# Crystals of space group C2/m that contain nitrogen: band gaps

The band gaps listed here for 14 crystals of space group C2/m that contain nitrogen are calculated values. We obtained them with vdW-DF-cx in VASP 6.6.1. All crystal structures were first relaxed with r2SCAN, and the calculations were then done on those structures. The mean atomic mass is included for reference. It follows from the formula and involves no calculation of the crystal.

```
crystal     band gap (eV)  mean atomic mass (u)
GaAlN2               1.79                 31.18
W5Mo3N8              0.00                 82.44
ZnCd2C3N6            2.21                 34.19
Ta2CN                0.00                 96.98
ScAl5N6              2.57                 21.99
InAlN2               1.50                 42.45
Nb2CN                0.00                 52.96
Hf2CN                0.00                 95.75
YAlN2                0.53                 35.98
ScInN2               1.21                 46.95
Sc3AlIn2N6           1.30                 39.63
ScAlN2               0.71                 24.99
Zr2CN                0.00                 52.12
ZrTi6N7              0.00                 34.03
```

A nearly equal mean atomic mass does not mean a similar band gap. ZnCd2C3N6 has 34.19 u and 2.21 eV, ZrTi6N7 has 34.03 u and 0.00 eV. As a rule, the band gap is smaller where the mean atomic mass is higher. This is a tendency, not a strict law. ScInN2 and ZrTi6N7 are an example where the tendency fails: the mean atomic mass of ScInN2 is higher (46.95 u against 34.03 u), and still its band gap, 1.21 eV, is larger than the 0.00 eV found for ZrTi6N7. The same happens for ZnCd2C3N6 and ScAlN2. Although ZnCd2C3N6 has a higher mean atomic mass (34.19 u, against 24.99 u for ScAlN2), its band gap is larger, at 2.21 eV compared with 0.71 eV.